We collect here the distance to the site's neighbours and change in volume per atom of 9 point defects in crystals that contain nickel. Each value was computed with MACE-MPA-0 using MACE 0.3.16.

| crystal | crystal structure | defect | mean distance to neighbours (Å) | change in volume (%) |
|---|---|---|---|---|
| FeNi | Cmmm | Cu-doped, cell of 36 atoms | 2.532 | 0.1 |
| Mn3Ni3AsP2 | P-6 | 16.7% Bi | 2.653 | 6.4 |
| NiSbSe | P2_13 | Cr-doped, cell of 24 atoms | 2.591 | 1.8 |
| NiPtSi | Imm2 | Pd-doped, +3% biaxial strain in the (110) plane, cell of 24 atoms | 2.677 | 1.1 |
| FeNi3 | I4/mmm | Mo-doped, cell of 32 atoms | 2.539 | 1.2 |
| Fe2Ni3 | R-3m | 4.76% Mn | 2.532 | 0.4 |
| CoNi | WC type | Ir-doped, cell of 36 atoms | 2.536 | 1.2 |
| TlNi2Se2 | I4/mmm | S-doped, cell of 25 atoms | 2.215 | -1.2 |
| In2Ni3Se2 | R-3m | Fe-doped, cell of 28 atoms | 2.328 | 0.1 |

The data show a tendency for the distance to the site's neighbours and the change in volume per atom to move together. A crystal with a larger distance to the site's neighbours mostly has a larger change in volume per atom. Pd-doped NiPtSi runs against this tendency when compared with Cr-doped NiSbSe. Its distance to the site's neighbours is larger, with 2.677 Å as opposed to 2.591 Å. Its change in volume per atom, however, is smaller, with 1.1 % as opposed to 1.8 %. Across the table, the change in volume per atom is largest for Mn3Ni3AsP2 with 16.7% Bi and smallest for S-doped TlNi2Se2. The two values are 6.4 % and -1.2 %.